The values in the table were obtained from PBEsol calculations in the unnamed code and cover the lattice parameter a, Debye temperature and Poisson's ratio of 16 crystals with the cubic Laves structure.

```
crystal  a (Å)  elastic Debye temperature (K)  Poisson's ratio
NbCo2     6.65                            533             0.29
ScCo2     6.77                            418             0.23
ZrCo2     6.80                            475             0.29
ScFe2     6.84                            469             0.30
NaNi2     6.87                            438             0.26
LuNi2     6.96                            322             0.31
NbZn2     7.02                            457             0.25
ZrV2      7.26                            191             0.46
ScIr2     7.32                            362             0.30
NaPt2     7.48                            311             0.27
ThRu2     7.57                            136             0.46
LaRh2     7.58                            281             0.35
ThOs2     7.64                            171             0.43
LuAl2     7.67                            393             0.19
MgAg2     7.67                            258             0.34
ThPt2     7.73                            258             0.33
```

- Crystals with a higher Poisson's ratio mostly had a lower Debye temperature.
- The tendency did not hold for NbCo2 and LuAl2. Although the Poisson's ratio of NbCo2 was higher (0.29, compared with 0.19), its Debye temperature came out higher (533 K, compared with 393 K).
- Likewise, ScCo2 had a Debye temperature of 418 K while ZrCo2 had one of 475 K, which was higher, even though ZrCo2 had the higher Poisson's ratio (0.29 against 0.23).
- We compared the 3 crystals that contain thorium with the rest: their mean Debye temperature was 188 K, compared with 378 K for the others.